# Calculated volume per atom and formation energy for crystals that contain nickel

Calculated volume per atom and formation energy of 15 crystals that contain nickel. Method PBE, program VASP 6.6.1. The mean atomic mass is not calculated but taken from the formula.

| crystal | structure | volume per atom (Å³) | formation energy (eV/atom) | mean atomic mass (u) |
|---|---|---|---|---|
| Sr2NiOsO6 | P4/mmm | 12.33 | -1.704 | 52 |
| Hf4AlNi4Sn | P4/m | 16.54 | -0.584 | 109 |
| Sm4Al6Ga6Ni | Im-3m | 19.31 | -0.524 | 73 |
| NiMo3B3 | Cmcm | 10.35 | -0.501 | 54 |
| Ni5Pd3Si8 | Cm | 13.34 | -0.479 | 52 |
| Ba2La3Ni3Si4 | P-62m | 24.96 | -0.477 | 82 |
| PrNi9Si2 | I4_1/amd | 12.48 | -0.458 | 60 |
| ZrNiCu | P-62m | 15.13 | -0.329 | 71 |
| SrNiBi4 | Pmma | 29.66 | -0.159 | 164 |
| Mn3NiTe4 | C2/m | 21.72 | -0.128 | 92 |
| Fe3NiAg2Pt6 | C2/m | 14.87 | -0.066 | 134 |
| NbNiC | Pmma | 10.90 | 0.020 | 55 |
| Ni2Rh3 | C2/m | 12.91 | 0.037 | 85 |
| Co3Ni2Pd | P-3m1 | 11.76 | 0.055 | 67 |
| ZnFeNiAu | Pmm2 | 13.84 | 0.060 | 94 |

The largest volume per atom belongs to SrNiBi4 at 29.66 Å³, the smallest volume per atom to NiMo3B3 at 10.35 Å³. Crystals with a higher mean atomic mass mostly have a larger volume per atom. For Fe3NiAg2Pt6 the mean atomic mass is higher than for Ba2La3Ni3Si4 (134 u, 82 u), but the volume per atom is smaller (14.87 Å³, 24.96 Å³). Whether each of these crystals can be made is not shown by such calculations, and some are known only on paper.